We calculate the elastic constant C44, shear modulus, elastic constant C11 and elastic constant C33 of 11 crystals that contain phosphorus with SevenNet-l3i5+D3(BJ), using SevenNet 0.13.0, and collect the results in the table below.

```
crystal,structure,C44 (GPa),shear modulus (GPa),C11 (GPa),C33 (GPa)
Al4In4Sb4As3P,R3m,17.8,21,84.21,100
Al4In4Sb4AsP3,R3m,20.3,23,87.11,106
InBPN,R3m,18.4,36,233.04,252
AlIn2P3,P3m1,29.3,34,109.40,129
ZnPbP2,I-42d,31.0,22,71.99,84
PBr3,P6_3,4.7,4,13.20,10
Mg2PBr,R3m,5.1,10,74.04,61
Zn2PI,R3m,6.1,15,89.25,64
AlIn3Sb2P2,R3m,15.3,19,79.09,93
Al2AsP,P-4m2,50.2,36,145.91,121
GaAlP2,P3m1,32.9,41,144.38,176
```

The table places InBPN at one end of the elastic constant C11 range, with 233.04 GPa, and PBr3 at the other, with 13.20 GPa. In most cases, a higher elastic constant C11 goes together with a higher elastic constant C33. One departure is seen for Zn2PI, whose elastic constant C11 of 89.25 GPa is higher than the 84.21 GPa of Al4In4Sb4As3P, while its elastic constant C33 of 64 GPa is lower than the 100 GPa of Al4In4Sb4As3P.